**Calculated distance to the site's neighbours, change in volume per atom and maximum gap near the Fermi level for point defects in crystals that contain cadmium**

Each row gives one of 11 point defects in crystals that contain cadmium, with the distance to the site's neighbours, change in volume per atom and maximum gap near the Fermi level calculated with r2SCAN in the unnamed plane-wave code.

| crystal | crystal structure | defect | mean distance to neighbours (Å) | change in volume (%) | max. gap near the Fermi level (eV) |
|---|---|---|---|---|---|
| CdCN2 | R-3m | 12.5% Ga | 2.1519 | -2.67 | 2.13 |
| ZnCd3Te2S2 | Cmm2 | Cu-doped, cell of 32 atoms | 2.4599 | -0.81 | 0.90 |
| Li2CdGeSe4 | I-42m | Zn-doped, cell of 40 atoms | 2.4921 | -1.24 | 1.85 |
| CdCu2SiS4 | Pmn2_1 | Sb-doped, cell of 32 atoms | 2.5163 | 3.41 | 0.82 |
| Zn4Cd2Te3S3 | Cm | Ga-doped, cell of 36 atoms | 2.5383 | -0.40 | 1.01 |
| ZnCdHgS3 | Cm | As-doped, cell of 36 atoms | 2.5604 | 0.54 | 0.85 |
| ZnCd6Se3S4 | R3m | As-doped, cell of 42 atoms | 2.5866 | 0.54 | 0.97 |
| Cd3Se2S | Cm | As-doped, cell of 36 atoms | 2.6290 | 0.68 | 0.59 |
| Cd2SeS | P-4m2 | Sb-doped, cell of 32 atoms | 2.7444 | 1.23 | 0.79 |
| Ga4CdSb4Se | R3m | Bi-doped, cell of 40 atoms | 2.7590 | 1.18 | 0.30 |
| SrCd2AsP | P4mm | 12.5% Ag | 2.8728 | -1.26 | 1.05 |

Where the change in volume per atom is larger, the maximum gap near the Fermi level is usually smaller. Sb-doped CdCu2SiS4 runs against this: its change in volume per atom is larger than that of As-doped Cd3Se2S (3.41 % against 0.68 %), yet its maximum gap near the Fermi level is larger (0.82 eV against 0.59 eV).